Gap between filled and empty levels and maximum atomic spin moment of point defects in crystals that contain silicon

Listed below are gap between filled and empty levels and maximum atomic spin moment for 6 point defects in crystals that contain silicon. None of the values is measured, since all come from PBEsol+D3 calculations in GPAW 26.7.0. The atomic positions and cell shapes had been optimised with PBE in advance.

```
crystal    crystal structure                                     defect  gap between filled and empty levels (eV)  max. spin moment of an atom (μB)
Si2N2O                Cmc2_1                 As-doped, cell of 30 atoms                                      0.73                              0.30
Al4SiO8                 C2/m                                    6.25% N                                      0.37                              0.24
SiO2                      C2                  B-doped, cell of 24 atoms                                      0.37                              0.28
MgZnSi2N4                 Pc  N vacancy (site 4 of 4), cell of 31 atoms                                      0.27                              0.16
NaGaSi2O6               C2/c                                     25% Sb                                      0.00                              0.18
SiGeO4                  P2/c               Ge vacancy, cell of 23 atoms                                      0.00                              0.36
```

The maximum atomic spin moment varies without a clear dependence on the gap between filled and empty levels.